For 8 crystals of space group Cmmm, the minimum direct gap and effective hole mass were obtained from PBE calculations carried out with GPAW 26.7.0, and the results are collected in the following table. The underlying structures are those obtained from an earlier relaxation with PBEsol. The mean atomic mass given in the table is derived from the composition rather than from the calculations.

```
crystal     mean atomic mass (u)  minimum direct gap (eV)  hole mass (mₑ)
ScTaO4                        48                      2.6            2.13
NbInO4                        45                      2.1            1.96
BaTi3Pb2O9                    56                      1.8            0.63
ZrGeO4                        38                      1.4            1.74
TlBiI4                       153                      1.0            0.41
TaSbO4                        61                      0.9            1.25
TlSbI4                       139                      0.7            0.34
TlAsI4                       131                      0.5            0.27
```

As a rule, those crystals whose minimum direct gap is larger also have an effective hole mass that is larger. Not every crystal fits. BaTi3Pb2O9 has a larger minimum direct gap than ZrGeO4 (1.8 eV against 1.4 eV), but a smaller effective hole mass (0.63 mₑ against 1.74 mₑ). Among the crystals in the table, ScTaO4 has the largest minimum direct gap, at 2.6 eV, while TlAsI4 has the smallest, at 0.5 eV.